Computed formation energy, mean nearest-neighbour distance and density for crystals that contain niobium

This table holds formation energy, mean nearest-neighbour distance and density for 16 crystals that contain niobium. The calculations used PET-OMat-S as implemented in UPET. The mean atomic mass was not computed. It is taken from each formula.

| crystal | structure | formation energy (eV/atom) | mean nearest-neighbour distance (Å) | mean atomic mass (u) | density (g/cm³) |
|---|---|---|---|---|---|
| NbW | I4_1/amd | −0.0249 | 2.810 | 138.37 | 13.4 |
| Ta2Nb2WC5 | R-3m | −0.4158 | 2.217 | 79.16 | 11.8 |
| TaNb3 | P4/mmm | 0.0006 | 2.873 | 114.92 | 10.4 |
| Ta2Nb2VC5 | Imm2 | −0.5361 | 2.187 | 65.87 | 10.0 |
| TaNb2WP4 | Amm2 | −0.8243 | 2.508 | 84.31 | 8.9 |
| NbMoAs2 | Imm2 | −0.4191 | 2.590 | 84.67 | 8.2 |
| Nb3VN4 | R-3m | −0.9253 | 2.174 | 48.21 | 7.6 |
| Nb3Al7Pt2 | Fmmm | −0.3670 | 2.758 | 71.48 | 7.3 |
| ZrNb2C | P6_3/mmc | −0.2958 | 2.440 | 72.26 | 7.2 |
| NbP | Cmcm | −0.7542 | 2.519 | 61.94 | 6.6 |
| Nb3P2C | R32 | −0.5490 | 2.450 | 58.78 | 6.6 |
| YNb | CsCl type | 0.5282 | 3.147 | 90.91 | 6.3 |
| Ti3NbN4 | I4/mmm | −1.5644 | 2.130 | 36.57 | 6.1 |
| Nb4GaSe8 | F-43m | −0.8078 | 2.522 | 82.55 | 6.0 |
| Nb2AlCoS2 | Pm | −0.6065 | 2.352 | 55.97 | 6.0 |
| NbBiSe4 | Cmmm | −0.3387 | 2.639 | 102.96 | 5.9 |

Across the table, the mean nearest-neighbour distance ranges from 2.130 Å for Ti3NbN4 to 3.147 Å for YNb. Crystals with a higher mean atomic mass mostly have a larger mean nearest-neighbour distance as well. Not all crystals follow this. Ta2Nb2WC5 has a higher mean atomic mass than NbP, 79.16 u against 61.94 u. Its mean nearest-neighbour distance, 2.217 Å, is still smaller than the 2.519 Å of NbP.

Whether every crystal here can be made is not clear from these calculations. Some are hypothetical.